**Minimum direct gap, volume per atom and density for a set of crystals of space group R3**

Calculations with PBE+D3, carried out in SIESTA 5.4.2, provide the minimum direct gap, volume per atom and density of the 8 crystals of space group R3 listed in the table below.

```
crystal	minimum direct gap (eV)	volume per atom (Å³)	density (g/cm³)
Al2GaInO6	2.794	10.0	5.582
Lu2AlGaO6	4.200	10.9	8.259
AlGaIn2O6	1.885	11.0	6.392
MgZnSn2O6	1.773	11.9	5.926
Ge3Sn3N8	0.735	13.4	6.070
Zn6TeSeS4	1.573	21.8	4.607
Mg6TeSeS4	2.707	25.1	2.653
Cd6TeSeS4	0.886	27.3	5.112
```

As a general tendency, rather than a rule, the crystals with a higher density are those with a smaller volume per atom. Compared with Al2GaInO6, AlGaIn2O6 has the higher density (6.392 g/cm³ against 5.582 g/cm³) and nevertheless the larger volume per atom (11.0 Å³ against 10.0 Å³), contrary to the tendency. Although AlGaIn2O6 has the larger volume per atom, it is the denser of the two. This is because its atoms are heavier on average, with a mean atomic mass of 42 u against 33 u for Al2GaInO6. Since density is the mean atomic mass divided by the volume per atom, the heavier atoms more than compensate for the additional volume.